Maximum shift of a host atom, outward shift of the neighbours and defect formation energy for a set of oxygen vacancies in crystals that contain oxygen

Values: maximum shift of a host atom, outward shift of the neighbours and defect formation energy of 18 oxygen vacancies in crystals that contain oxygen, obtained from SevenNet-0 calculations run in SevenNet.

| crystal | crystal structure | defect | max. shift of a host atom (Å) | mean outward shift of neighbours (Å) | defect formation energy (eV) |
|---|---|---|---|---|---|
| ZrHf3O8 | Amm2 | O vacancy (site 1 of 6), cell of 23 atoms | 0.2 | 0.00 | 6.7 |
| ZnAl3GaCdO8 | R3m | O vacancy (next to 3 Al and 1 Zn), cell of 27 atoms | 0.5 | -0.05 | 6.6 |
| ScZn3AlO6 | R3m | O vacancy (site 6 of 6), cell of 32 atoms | 0.5 | -0.09 | 6.2 |
| MgO | zinc blende | O vacancy, cell of 31 atoms | 0.0 | 0.00 | 6.1 |
| ZrHfSi2O8 | I-4m2 | O vacancy (site 2 of 2), cell of 35 atoms | 0.2 | -0.19 | 6.1 |
| ZrHf2TiO8 | I-42m | O vacancy (4-fold site), cell of 23 atoms | 0.2 | -0.03 | 5.8 |
| Ti2O3 | R-3c | O vacancy, cell of 39 atoms | 0.2 | -0.13 | 5.7 |
| KBa2Nb3O9 | P-3m1 | O vacancy (site 1 of 2), cell of 29 atoms | 0.1 | 0.12 | 5.6 |
| HfTiSi2O8 | P3 | O vacancy (site 4 of 4), cell of 35 atoms | 0.5 | -0.31 | 5.6 |
| ZnAl4CdO8 | F-43m | O vacancy (next to 3 Al and 1 Cd), cell of 27 atoms | 0.8 | -0.13 | 5.3 |
| MgZn5O6 | R3 | O vacancy (site 1 of 4), cell of 23 atoms | 0.3 | -0.16 | 5.0 |
| SiGe3O8 | Immm | O vacancy (site 3 of 3), cell of 35 atoms | 0.1 | -0.05 | 4.7 |
| SiGeO4 | Cmmm | O vacancy (next to 2 Ge and 1 Si), cell of 47 atoms | 0.2 | 0.00 | 4.6 |
| Li2ZnSeO | P4/mmm | O vacancy, cell of 39 atoms | 0.1 | 0.10 | 4.3 |
| SiCO4 | C222_1 | O vacancy (site 2 of 2), cell of 23 atoms | 0.6 | -0.23 | 4.3 |
| SiGeSnO6 | P1 | O vacancy (site 1 of 6), cell of 26 atoms | 0.6 | -0.11 | 4.1 |
| Ba2TiSnO6 | Amm2 | O vacancy (next to 1 Sn and 1 Ti), cell of 29 atoms | 0.3 | -0.01 | 3.9 |
| RuO2 | P4_2/mnm | O vacancy, cell of 23 atoms | 0.2 | 0.13 | 3.2 |

No clear link between outward shift of the neighbours and defect formation energy appears in these values. Averaged over the 3 crystals that contain zirconium, the defect formation energy is 6.2 eV, against 5.0 eV for the remainder.

Neutral defects only, and atoms are exchanged with the pure elements.